## Electron affinity, surface energy and mean nearest-neighbour distance for a set of films with (100) faces

Below are the electron affinity, surface energy and mean nearest-neighbour distance of 9 films with (100) faces. All values come from r2SCAN+rVV10 calculations run in the unnamed code.

```
crystal        crystal structure    film  electron affinity (eV)  surface energy (J/m²)  mean nearest-neighbour distance (Å)
CuSbS2(100)                 Pnma  12.0 Å                    4.82                  0.629                                2.333
InTlS2(100)               I4/mcm  15.5 Å                    4.70                  0.349                                2.686
Ga3As2P(100)               I-4m2  10.0 Å                    4.23                  0.921                                2.386
ZrTiO4(100)                 Pmma   7.8 Å                    4.12                  1.004                                1.923
GaAg2BS4(100)                I-4   8.2 Å                    3.99                  0.817                                2.094
CeCo2Si2(100)             I4/mmm   3.9 Å                    3.94                  2.075                                2.179
Pb7SeS6(100)                C2/m   8.6 Å                    3.92                  0.573                                2.724
Ca2PtO4(100)                Pbam   5.7 Å                    3.61                  2.163                                2.066
Li3PS4(100)                I-42m  11.1 Å                    3.35                  0.627                                2.157
```

For mean nearest-neighbour distance, the range runs from 1.923 Å for ZrTiO4(100) up to 2.724 Å for Pb7SeS6(100). In general, the surface energy is lower where the mean nearest-neighbour distance is larger, with some exceptions. For Ga3As2P(100) and Li3PS4(100), things go the other way: Ga3As2P(100) leads in mean nearest-neighbour distance with 2.386 Å against 2.157 Å, but its surface energy is higher, at 0.921 J/m² compared with 0.627 J/m². Similar mean nearest-neighbour distances do not mean similar surface energies, as GaAg2BS4(100) and Ca2PtO4(100) show with 2.094 Å and 2.066 Å against 0.817 J/m² and 2.163 J/m².